### Band gap and lattice parameter b of crystals of space group Cmmm that contain germanium: calculated values

The band gap and lattice parameter b of 8 crystals of space group Cmmm that contain germanium are given below. These values come from calculations with LDA in CP2K. One column is not a calculated result. The mean atomic mass follows from the formula of each crystal.

| crystal | band gap (eV) | mean atomic mass (u) | b (Å) |
|---|---|---|---|
| SiGeO4 | 3.42 | 27.5 | 6.06 |
| SiGeN2F2 | 1.61 | 27.8 | 7.22 |
| TiGeO4 | 1.16 | 30.7 | 6.35 |
| ZrGeO4 | 1.28 | 38.0 | 6.61 |
| MoGeO4 | 0.00 | 38.8 | 6.64 |
| GeSnO4 | 1.23 | 42.6 | 6.47 |
| AlGe | 0.00 | 49.8 | 5.01 |
| CaGe2 | 0.00 | 61.8 | 6.78 |

The mean atomic mass and the band gap are roughly opposed here. A higher mean atomic mass generally comes with a smaller band gap. An example against the trend is ZrGeO4 compared with TiGeO4. With 38.0 u against 30.7 u, ZrGeO4 has the higher mean atomic mass. Its band gap, however, is larger: 1.28 eV against 1.16 eV. For SiGeO4 and SiGeN2F2, the mean atomic mass is almost the same, at 27.5 u and 27.8 u. The band gap is clearly different. It is 3.42 eV for SiGeO4 and 1.61 eV for SiGeN2F2.

With LDA, calculated band gaps usually come out smaller than measured band gaps.